Below are the formation energy, elastic constant C13, elastic constant C12 and Poisson's ratio of 15 crystals that contain molybdenum, obtained from MACE-MPA-0 calculations in MACE.

| crystal | formation energy (eV/atom) | C13 (GPa) | C12 (GPa) | Poisson's ratio |
|---|---|---|---|---|
| NbMo2N3 (P-3m1) | -0.5655 | 223.35 | 264 | 0.292 |
| VCrMo2N4 (P-6m2) | -0.5638 | 229.63 | 271 | 0.293 |
| FeMoP2 (P-3m1) | -0.5296 | 162.09 | 178 | 0.299 |
| TaW2MoN4 (P-3m1) | -0.4338 | 257.86 | 337 | 0.310 |
| NbMoC (P4/nmm) | -0.4083 | 193.47 | 203 | 0.299 |
| WMoN2 (P-3m1) | -0.3120 | 242.88 | 349 | 0.289 |
| CrMoN (P4/nmm) | -0.3115 | 170.03 | 279 | 0.351 |
| W4MoN5 (P-6m2) | -0.2940 | 257.55 | 392 | 0.307 |
| TaMo2 (CdI2 type) | -0.1135 | 249.68 | 221 | 0.349 |
| TaCo3Ru3Mo (P4mm) | -0.0636 | 200.29 | 185 | 0.297 |
| Fe2Mo2N (P4/mmm) | -0.0170 | 109.93 | 188 | 0.311 |
| W6Mo (R-3) | -0.0005 | 268.75 | 256 | 0.319 |
| MoSn2 (I4/mmm) | 0.2297 | 75.63 | 98 | 0.316 |
| In2Fe3Mo3 (R-3m) | 0.3004 | 116.65 | 129 | 0.424 |
| AgMo (WC type) | 0.5480 | 86.28 | 185 | 0.422 |

Ordered by elastic constant C12, the crystals fall roughly into the same order of elastic constant C13. Compared with W6Mo, WMoN2 has a higher elastic constant C12 (349 GPa against 256 GPa) but a lower elastic constant C13 (242.88 GPa against 268.75 GPa), contrary to the trend. The lowest elastic constant C13, 75.63 GPa, belongs to MoSn2, and the highest, 268.75 GPa, to W6Mo.